## Calculated effective hole mass and mean nearest-neighbour distance of crystals of three elements

For 15 crystals of three elements, the table gives the effective hole mass and mean nearest-neighbour distance as calculated with r2SCAN+rVV10 in VASP. The mean atomic mass is not computed but derived from the chemical formula.

| crystal | structure | hole mass (mₑ) | mean atomic mass (u) | mean nearest-neighbour distance (Å) |
|---|---|---|---|---|
| Cs2SeCl6 | Fm-3m | 2.2 | 62 | 2.6845 |
| WMo3O12 | Amm2 | 1.8 | 41 | 1.7973 |
| MgH2O2 | P-3m1 | 1.3 | 12 | 1.1877 |
| MgPbO2 | P4/nmm | 1.0 | 66 | 2.1460 |
| HgPbS2 | P3m1 | 0.7 | 118 | 2.6218 |
| Hf3TiO8 | Pm-3m | 0.7 | 59 | 2.1347 |
| HfPdS4 | P2/m | 0.6 | 69 | 2.4418 |
| Sn8TeS7 | Cm | 0.6 | 81 | 2.6496 |
| Sn2SeS | Pmc2_1 | 0.5 | 87 | 2.6634 |
| SrMgS2 | P4/mmm | 0.5 | 44 | 2.8423 |
| ZnPb2H6 | P2_1/c | 0.4 | 54 | 1.8183 |
| Cu7AuO4 | P2/m | 0.4 | 59 | 1.8549 |
| Al2GaP3 | Imm2 | 0.3 | 36 | 2.3617 |
| B6P5N | P-62m | 0.2 | 19 | 1.7178 |
| BiSbSe3 | R3m | 0.2 | 114 | 2.8622 |

Across the table, the mean nearest-neighbour distance gives no clear indication of the effective hole mass.